# Band gap, formation energy and volume per atom in crystals that contain scandium

For 8 crystals that contain scandium, the band gap, formation energy and volume per atom were calculated with revPBE using VASP, and the results are collected in the following table.

| crystal | band gap (eV) | formation energy (eV/atom) | volume per atom (Å³) |
|---|---|---|---|
| ScGaN2 (C2/m) | 1.2 | -0.7626 | 10.931 |
| ScGaO3 (R32) | 3.6 | -2.4647 | 11.268 |
| YSc2GaN4 (I4/mmm) | 0.6 | -1.1391 | 12.272 |
| ScInN2 (C2/m) | 1.4 | -0.6144 | 12.519 |
| YSc2InN4 (I4/mmm) | 0.7 | -1.0919 | 13.009 |
| YScN2 (C2/m) | 0.2 | -1.6205 | 13.393 |
| ScBiN2 (C2/m) | 0.5 | -0.3221 | 14.598 |
| ScPt (CsCl type) | 0.0 | -1.1988 | 18.395 |

The values of band gap span the interval between ScPt, at 0.0 eV, and ScGaO3, at 3.6 eV. A larger volume per atom usually goes together with a smaller band gap in this table. Not every pair follows this rule. With 11.268 Å³ against 10.931 Å³, ScGaO3 has a larger volume per atom than ScGaN2, but its band gap is larger: 3.6 eV compared with 1.2 eV.